# Comparing films that contain platinum by mean nearest-neighbour distance and surface energy

The table below lists the mean nearest-neighbour distance and surface energy of 11 films that contain platinum, all calculated with PBEsol in the unnamed code.

| crystal | crystal structure | film | mean nearest-neighbour distance (Å) | surface energy (J/m²) |
|---|---|---|---|---|
| Pd2Pt7(0001) | P-31m | 6.8 Å | 2.75 | 1.82 |
| Al6NiCuPt2(11-20) | P3m1 | 6.2 Å | 2.46 | 1.58 |
| Pt3O4(111) | Pm-3n | 8.1 Å | 1.94 | 1.66 |
| Pt4B(0001) | R-3m | 15.8 Å | 2.27 | 1.49 |
| Pt3Rh(111) | Cu3Au type | 4.5 Å | 2.69 | 2.01 |
| ThPt2B2C(100) | I4/mmm | 5.7 Å | 1.91 | 2.26 |
| BaPtSi3(100) | I4mm | 4.4 Å | 2.60 | 0.99 |
| PtSi(110) | Pnma | 4.5 Å | 2.34 | 1.66 |
| Fe3Ni2Pt(100) | Pmma | 7.3 Å | 2.45 | 2.67 |
| PtAs(10-10) | NiAs type | 6.7 Å | 2.54 | 0.70 |
| Ni2PtRu3(100) | Pmma | 5.6 Å | 2.51 | 2.80 |

The largest mean nearest-neighbour distance belongs to Pd2Pt7(0001), at 2.75 Å. At the other end sits ThPt2B2C(100), whose mean nearest-neighbour distance of 1.91 Å is the smallest in the table. Next, look at mean nearest-neighbour distance against surface energy. Here the values do not follow any clear pattern. Look at Al6NiCuPt2(11-20) next to Fe3Ni2Pt(100). Both have about the same mean nearest-neighbour distance (2.46 Å against 2.45 Å), but the surface energy is 1.58 J/m² for Al6NiCuPt2(11-20) and 2.67 J/m² for Fe3Ni2Pt(100).